I calculated the change in volume per atom and distance to the site's neighbours of 10 point defects in crystals that contain oxygen with MACE-MPA-0, using MACE 0.3.16, and put the results in the table below.

| crystal | crystal structure | defect | change in volume (%) | mean distance to neighbours (Å) |
|---|---|---|---|---|
| Ba2TaBiO6 | R-3 | K-doped, cell of 30 atoms | -1.270 | 3.04 |
| MgCd3O4 | Amm2 | Ag-doped, cell of 32 atoms | 1.084 | 2.36 |
| HfO2 | P4_2/nmc | 25% F, −3% biaxial strain in the (001) plane | 2.502 | 2.16 |
| ZnSb2O4 | P4_2/mbc | Cu-doped, cell of 28 atoms | 1.539 | 2.15 |
| SrTiO3 | I4/mcm | Lu-doped, cell of 40 atoms | 2.848 | 2.13 |
| Ca2CuO3 | Immm | F-doped, cell of 30 atoms | 1.054 | 2.03 |
| MgZnO2 | Pm | 6.25% N | 0.620 | 1.98 |
| Ba2SrTi3O9 | Amm2 | 5.56% N | -0.085 | 1.96 |
| Mg2Zn3O5 | Cm | 16.7% Al | -0.511 | 1.81 |
| SiO2 | P4_12_12 | 12.5% C | 5.072 | 1.79 |

Of all the entries, K-doped Ba2TaBiO6 comes out with the largest distance to the site's neighbours (3.04 Å), while the smallest distance to the site's neighbours belongs to SiO2 with 12.5% C (1.79 Å). As far as I can tell, the distance to the site's neighbours doesn't follow the change in volume per atom here, in either direction.